Table: change in volume per atom and gap between filled and empty levels for point defects in crystals that contain lithium

Below are 9 point defects in crystals that contain lithium with their change in volume per atom and gap between filled and empty levels. The values were calculated with r2SCAN, using the unnamed code.

```json
[
  {"crystal": "NaLi4F5", "crystal structure": "I4/mmm", "defect": "Cd-doped, cell of 50 atoms", "change in volume (%)": 6.080, "gap between filled and empty levels (eV)": 0.6},
  {"crystal": "NaLiNb2O6", "crystal structure": "R3", "defect": "H-doped, cell of 40 atoms", "change in volume (%)": -0.224, "gap between filled and empty levels (eV)": 0.0},
  {"crystal": "KLiTaNbO6", "crystal structure": "R3", "defect": "Ba-doped, cell of 40 atoms", "change in volume (%)": 1.384, "gap between filled and empty levels (eV)": 0.0},
  {"crystal": "Li2MnN2", "crystal structure": "P-3m1", "defect": "4.17% C", "change in volume (%)": 0.505, "gap between filled and empty levels (eV)": 0.3},
  {"crystal": "Li2O", "crystal structure": "antifluorite", "defect": "As-doped, cell of 48 atoms", "change in volume (%)": 7.443, "gap between filled and empty levels (eV)": 0.0},
  {"crystal": "SrLiTiH6", "crystal structure": "F-43m", "defect": "Zn-doped, cell of 36 atoms", "change in volume (%)": -1.341, "gap between filled and empty levels (eV)": 0.0},
  {"crystal": "LiNbO3", "crystal structure": "R3c", "defect": "Hf-doped, cell of 40 atoms", "change in volume (%)": 3.081, "gap between filled and empty levels (eV)": 0.0},
  {"crystal": "LiAsSe2", "crystal structure": "C2/m", "defect": "Si-doped, cell of 32 atoms", "change in volume (%)": -1.599, "gap between filled and empty levels (eV)": 0.0},
  {"crystal": "LiO", "crystal structure": "P6_3/mmc", "defect": "Zn-doped, cell of 72 atoms", "change in volume (%)": 1.046, "gap between filled and empty levels (eV)": 0.2}
]
```

As-doped Li2O has the largest change in volume per atom in the table (7.443 %). The smallest change in volume per atom belongs to Si-doped LiAsSe2 (-1.599 %). Sorting by change in volume per atom does not sort the gap between filled and empty levels in any recognizable way.